The table lists 16 crystals that contain nitrogen with their Debye temperature, elastic constant C13 and shear modulus. All values come from PBEsol calculations run in the unnamed plane-wave code.

```
crystal            elastic Debye temperature (K)  C13 (GPa)  shear modulus (GPa)
NbN (I4_1md)                               817.2     154.42               249.05
ZrTiMo2N4 (P3m1)                           763.2     173.50               197.84
ZrMo3N4 (P-3m1)                            758.2     210.02               219.39
Nb4MoC2N3 (P-6m2)                          742.1     145.29               203.07
Ti2N (rutile)                              724.1     114.68               126.99
WMo3N4 (P-3m1)                             703.1     229.81               231.11
ZrHfTi2N4 (I-4m2)                          687.9     120.43               172.99
HfNb3N4 (P-6m2)                            670.0     165.35               199.20
Ga4InN5 (R-3m)                             639.4      92.11               133.84
Ti6NO (P-31c)                              608.8      92.38                94.12
YScInN3 (I4mm)                             588.1     122.37               109.10
AlIn3N4 (R-3m)                             555.2      97.03               110.66
Ga6AsN5 (P31m)                             533.8      78.53                86.55
Zr3Ge3N8 (R-3m)                            519.0     135.30                75.89
ZrHfN2 (R3m)                               427.6     135.38                83.15
In3AsPN (P3m1)                             255.4      47.89                26.52
```

In the table, WMo3N4 has the highest elastic constant C13. That value is 229.81 GPa. At the other end sits In3AsPN, with 47.89 GPa. Now compare the shear modulus with the elastic constant C13. Crystals whose shear modulus is higher mostly have a higher elastic constant C13 too. This is a tendency, not a strict rule. Not every pair follows this. For Ga4InN5, the shear modulus is 133.84 GPa, above the 75.89 GPa of Zr3Ge3N8. But the elastic constant C13 of Ga4InN5 is 92.11 GPa, which is lower than the 135.30 GPa of Zr3Ge3N8. Group the crystals. The 4 that contain molybdenum have a mean elastic constant C13 of 189.66 GPa. The remaining ones have a mean of 112.99 GPa.